A look at formation energy, band gap and refractive index in crystals of space group C2/m that contain oxygen

What follows are the calculated formation energy, band gap and refractive index of 11 crystals of space group C2/m that contain oxygen. The method was PBEsol, and the program was the unnamed code.

| crystal | formation energy (eV/atom) | band gap (eV) | long-wavelength refractive index |
|---|---|---|---|
| AlGa2Cu3O6 | −1.6180 | 1.286 | 2.436 |
| La2YCu3O6 | −2.3399 | 2.438 | 2.239 |
| NbGaO4 | −2.3996 | 3.597 | 2.139 |
| Sr4SnPbO8 | −2.2767 | 2.072 | 2.087 |
| MgSb2O6 | −1.6220 | 1.375 | 2.050 |
| NbAlO4 | −2.8986 | 3.571 | 2.047 |
| ScZn2Al2InO8 | −2.4226 | 2.718 | 2.023 |
| HfGeO4 | −2.5454 | 3.441 | 1.999 |
| Si3SnO8 | −2.4301 | 3.355 | 1.947 |
| Si3GeO8 | −2.5093 | 3.863 | 1.923 |
| Al2O3 | −3.0612 | 4.543 | 1.790 |

In most cases, the crystals with the larger band gap show the lower formation energy. The tendency does not hold for NbGaO4 and HfGeO4. Of the two, NbGaO4 has the larger band gap, at 3.597 eV compared with 3.441 eV. But its formation energy of −2.3996 eV/atom is higher than the −2.5454 eV/atom of HfGeO4. AlGa2Cu3O6 has the highest formation energy in the table. The lowest belongs to Al2O3.

Measured band gaps are usually larger than those that PBEsol predicts. Not all of these crystals are known to be makeable. Calculations of this kind cannot settle that, and some exist only on paper.